# Computed maximum gap near the Fermi level and distance to the site's neighbours across point defects in crystals that contain antimony

None of the values below were measured. The maximum gap near the Fermi level and distance to the site's neighbours of these 12 point defects in crystals that contain antimony were calculated with PBE in the unnamed code.

```
crystal          crystal structure                            defect  max. gap near the Fermi level (eV)  mean distance to neighbours (Å)
Ti4Co4SbAs3                  P-43m        Sc-doped, cell of 24 atoms                                 1.1                           2.5604
Al2GaInSb4                   P-4m2                          6.25% Ge                                 0.2                           2.5875
Sb2Te3                           –                    8.33% P, sheet                                 0.7                           2.6543
Al5Sb2As2P                      Cm        Sn-doped, cell of 30 atoms                                 0.4                           2.6592
Al4SbAs2P                    P-42m        Se-doped, cell of 32 atoms                                 0.6                           2.5974
PbSbClO2                      Cmcm        Cu-doped, cell of 30 atoms                                 1.2                           1.9756
Bi2Sb2As2Te7Se2                  –  I-doped, sheet, cell of 30 atoms                                 0.4                           3.3247
Al5BiSb4                     I-4m2        Sn-doped, cell of 50 atoms                                 0.9                           2.6628
Ba2LaSbO6                      R-3         N-doped, cell of 40 atoms                                 2.5                           2.0601
ZnSb2O4                   P4_2/mbc        Cd-doped, cell of 28 atoms                                 2.7                           2.2981
CaSb2O6                      P-31m                           2.08% N                                 1.5                           2.0886
Al4SbAsP2                       Pm        Se-doped, cell of 32 atoms                                 0.5                           2.5763
```

Looking at maximum gap near the Fermi level alone, Cd-doped ZnSb2O4 leads with 2.7 eV, and Al2GaInSb4 with 6.25% Ge trails with 0.2 eV. By and large, the larger the distance to the site's neighbours, the smaller the maximum gap near the Fermi level. Sn-doped Al5BiSb4 and Al2GaInSb4 with 6.25% Ge go against this tendency. Sn-doped Al5BiSb4 has the larger distance to the site's neighbours (2.6628 Å against 2.5875 Å), yet its maximum gap near the Fermi level is larger than that of Al2GaInSb4 with 6.25% Ge: 0.9 eV compared with 0.2 eV.